Volume per atom and formation energy of crystals that contain molybdenum

Calculations with PBEsol in VASP 6.6.1 gave the volume per atom and formation energy of 10 crystals that contain molybdenum shown in the table.

| crystal | structure | volume per atom (Å³) | formation energy (eV/atom) |
|---|---|---|---|
| Ti2Mo | P-3m1 | 15.71 | -0.0948 |
| TaW2MoSi6Ge2 | I4mm | 13.98 | -0.3959 |
| ZrWMo4N6 | P3m1 | 10.16 | -0.7300 |
| Nb2Mo | CdI2 type | 16.62 | -0.0780 |
| ReMo2 | Fmmm | 15.09 | 0.0727 |
| PtMoSi | I4mm | 14.15 | -0.2904 |
| ReMoO6 | P42_12 | 13.46 | -1.8211 |
| Nb2MoN3 | P4/mmm | 10.31 | -0.9019 |
| TiMo2Si6 | C222 | 13.41 | -0.6123 |
| Al4RuMo | Cmmm | 14.41 | -0.3398 |

In most cases, the larger the volume per atom, the higher the formation energy. ReMoO6 departs from the tendency relative to ZrWMo4N6: volume per atom 13.46 Å³ against 10.16 Å³, formation energy -1.8211 eV/atom against -0.7300 eV/atom. Its formation energy is thus lower although its volume per atom is larger. Volume per atom: maximum 16.62 Å³ for Nb2Mo, minimum 10.16 Å³ for ZrWMo4N6.